Mean nearest-neighbour distance and band gap of crystals of space group R3m

The table below lists the mean nearest-neighbour distance and band gap of 10 crystals of space group R3m, as calculated with BLYP in SIESTA.

| crystal | mean nearest-neighbour distance (Å) | band gap (eV) |
|---|---|---|
| ScTaPd2Sn2 | 2.73 | 0.5 |
| SrZrNi2Sb2 | 2.66 | 0.0 |
| SrHfNi2Sb2 | 2.66 | 0.0 |
| Hf4SeS7 | 2.59 | 0.6 |
| SrTiNi2Sb2 | 2.59 | 0.0 |
| ZnPbSeS | 2.55 | 1.3 |
| Be4CdS5 | 2.16 | 1.7 |
| K2TaNbO6 | 2.11 | 2.2 |
| PbTiO3 | 2.01 | 2.7 |
| MgSiN2 | 1.82 | 1.3 |

- A larger band gap tends to go with a smaller mean nearest-neighbour distance in this table.
- This does not hold for ScTaPd2Sn2 and SrTiNi2Sb2. The band gap of ScTaPd2Sn2 is larger (0.5 eV against 0.0 eV), but its mean nearest-neighbour distance is larger (2.73 Å against 2.59 Å).
- The 3 crystals that contain strontium have a mean band gap of 0.0 eV, the others one of 1.5 eV.